Ran 13 sheets that contain selenium in SevenNet 0.13.0 with SevenNet-l3i5+D3(BJ). The table lists the resulting layer spacing and mean nearest-neighbour distance.

\begin{tabular}{lrrr}
\hline
crystal & form & layer spacing (Å) & mean nearest-neighbour distance (Å) \\
\hline
BiSbTe2Se & turned 180°, Te over Sb & 10.15 & 3.011 \\
BiSb5Te7Se2 & 2 layers & 9.96 & 2.968 \\
Sb2Te2Se & turned 180°, Se over Te & 11.13 & 2.944 \\
SnSb2Te2Se2 & 2 layers & 13.15 & 2.921 \\
BiSbSe3 & parallel, Se over Se & 10.63 & 2.860 \\
BiAsTeSe2 & 2 layers & 9.33 & 2.808 \\
SnSe2 & 4 layers & 6.15 & 2.728 \\
ZnCd3Se4 & 5 layers & 4.72 & 2.628 \\
PtSnSe2S2 & 3 layers & 5.52 & 2.487 \\
GeSeS & turned 180°, Se over Se & 5.71 & 2.477 \\
WSeS & 4 layers & 6.23 & 2.454 \\
Mo3Se2S4 & 2 layers & 6.12 & 2.435 \\
Ga4Se3S & 2 layers & 7.92 & 2.421 \\
\hline
\end{tabular}

SnSb2Te2Se2 has the largest layer spacing in the table, 13.15 Å. ZnCd3Se4 has the smallest, 4.72 Å. Layer spacing and mean nearest-neighbour distance tend to rise together here. There are exceptions. One case that does not fit: Ga4Se3S against ZnCd3Se4. The layer spacing of Ga4Se3S is larger (7.92 Å against 4.72 Å). Its mean nearest-neighbour distance is smaller (2.421 Å against 2.628 Å). SnSb2Te2Se2 and BiSbTe2Se are another exception. SnSb2Te2Se2 has the larger layer spacing (13.15 Å against 10.15 Å), but its mean nearest-neighbour distance is smaller (2.921 Å against 3.011 Å). Average layer spacing: 11.00 Å over the 5 crystals that contain antimony, 6.46 Å over all others.